The table below lists the Grüneisen parameter and minimum direct gap of 7 crystals that contain iodine, all calculated with PBEsol in Quantum ESPRESSO 7.5.

| crystal | structure | Grüneisen parameter at 300 K | minimum direct gap (eV) |
|---|---|---|---|
| CsI | CsCl type | 2.2 | 3.9 |
| Na2IBr | P4/mmm | 1.9 | 3.7 |
| K2IBr | P4/mmm | 1.7 | 4.0 |
| RbIO3 | R3m | 1.7 | 2.4 |
| NaI | rock salt | 1.8 | 3.6 |
| Ca2PI | R-3m | 1.5 | 1.8 |
| NaIO4 | I4_1/a | 1.5 | 1.9 |

The Grüneisen parameter and the minimum direct gap tend to rise together: where the Grüneisen parameter is larger, the minimum direct gap is usually larger too. One exception is Na2IBr compared with K2IBr. Its Grüneisen parameter of 1.9 exceeds the 1.7 of K2IBr, while its minimum direct gap of 3.7 eV is smaller than the 4.0 eV of K2IBr. The minimum direct gap ranges from 1.8 eV for Ca2PI up to 4.0 eV for K2IBr.